Crystals with the rock-salt structure: maximum zone-centre phonon frequency without LO shift and lattice parameter a

This table gives maximum zone-centre phonon frequency without LO shift and lattice parameter a for 8 crystals with the rock-salt structure. They were computed in VASP at the optB88-vdW level.

| crystal | max. phonon at Γ, no LO shift (cm⁻¹) | a (Å) |
|---|---|---|
| InC | 323.38 | 4.8347 |
| NaCl | 176.54 | 5.5932 |
| LaBi | 97.89 | 6.6395 |
| NbC | 515.36 | 4.5131 |
| LaSb | 112.10 | 6.5408 |
| ZrN | 482.72 | 4.5958 |
| TiC | 507.65 | 4.3348 |
| PbSe | 44.39 | 6.2008 |

The maximum zone-centre phonon frequency without LO shift is highest for NbC (515.36 cm⁻¹) and lowest for PbSe (44.39 cm⁻¹). Across the table, the maximum zone-centre phonon frequency without LO shift tends to be lower in crystals whose lattice parameter a is larger. Compare LaBi and PbSe: the lattice parameter a is 6.6395 Å for LaBi and 6.2008 Å for PbSe, while the maximum zone-centre phonon frequency without LO shift is 97.89 cm⁻¹ and 44.39 cm⁻¹. So the crystal with the larger lattice parameter a here has the higher maximum zone-centre phonon frequency without LO shift.